The table below lists the electron affinity and band gap of 10 films that contain lithium, all calculated with PBEsol in SIESTA. The geometries going into these calculations come from a prior relaxation with PBE.

| crystal | crystal structure | film | electron affinity (eV) | band gap (eV) |
|---|---|---|---|---|
| Li2CO3(001) | C2/c | 11.5 Å | 1.14 | 5.036 |
| LiTaO3(0001) | R-3 | 14.5 Å | 2.36 | 4.403 |
| Li3AgBrCl3(100) | I4mm | 5.2 Å | 3.01 | 3.400 |
| Li2ZrO3(010) | C2/c | 9.1 Å | 2.44 | 2.978 |
| Li2TaNbO6(11-20) | R-3 | 7.8 Å | 4.20 | 2.594 |
| KLi2PS4(100) | I-42m | 9.8 Å | 3.07 | 2.562 |
| LiAgF2(100) | Pmn2_1 | 4.7 Å | 4.09 | 1.717 |
| LiBC(11-20) | P6_3/mmc | 6.9 Å | 3.40 | 1.031 |
| Rb2LiFeF6(11-20) | P-3m1 | 9.1 Å | 5.02 | 0.698 |
| LiP5(100) | Pna2_1 | 10.5 Å | 3.73 | 0.582 |

On the whole, electron affinity and band gap move in opposite directions here: a larger electron affinity usually comes with a smaller band gap. One exception is Li2TaNbO6(11-20). Its electron affinity is larger than that of LiBC(11-20) (4.20 eV against 3.40 eV), yet its band gap is larger (2.594 eV against 1.031 eV).